The density and effective hole mass of crystals of three elements

Here are the density and effective hole mass I calculated for 11 crystals of three elements, using HSE06+D3(BJ) as implemented in the unnamed plane-wave code.

| crystal | structure | density (g/cm³) | hole mass (mₑ) |
|---|---|---|---|
| ZnSiSe3 | R-3 | 5.45 | 0.529 |
| Hf3SeS5 | R3 | 6.59 | 0.573 |
| Sn3SeS5 | R3 | 4.93 | 0.736 |
| Sn4TeS7 | Fmm2 | 4.38 | 0.866 |
| Si3GeS8 | I-42m | 2.81 | 0.887 |
| SiGeS4 | I4_1/a | 3.06 | 0.897 |
| MgH6C2 | P2_1/c | 1.22 | 1.979 |
| C4S3Br4 | P-1 | 3.10 | 2.803 |
| H5C9Cl | P-1 | 1.58 | 3.264 |
| H9C14I | Pnma | 1.90 | 3.402 |
| C4S3Cl4 | P-1 | 2.07 | 3.872 |

The highest density belongs to Hf3SeS5 and the lowest density belongs to MgH6C2, with values of 6.59 g/cm³ and 1.22 g/cm³. The effective hole mass tends to move opposite to the density, in the sense that crystals whose density is higher mostly have a smaller effective hole mass.

An example that does not follow the pattern is C4S3Cl4, whose density of 2.07 g/cm³ exceeds the 1.22 g/cm³ of MgH6C2, while the effective hole mass of C4S3Cl4 (3.872 mₑ) is larger than that of MgH6C2 (1.979 mₑ). Among the crystals that contain selenium, of which there are 3, the mean density comes to 5.66 g/cm³. The other crystals have a mean of 2.52 g/cm³.